**Crystals of space group R3m that contain oxygen: net spin moment per atom and density**

We calculated the net spin moment per atom and density of 8 crystals of space group R3m that contain oxygen with PBEsol, using VASP. The values are collected below.

```
crystal      net moment per atom (μB)  density (g/cm³)
LiFeNi3AgO8                     0.016             5.69
CeH3C3O6                        0.077             3.45
LiNi3AgSnO8                     0.127             5.97
ZrHf2V2O10                      0.133             7.97
NaLiTa3MnO8                     0.146             7.50
BaMnO3                          0.200             6.38
LiMn3Zn2O8                      0.572             5.17
MgCdCo2O4                       0.733             5.37
```

The net spin moment per atom varies without a clear pattern when the crystals are ordered by density.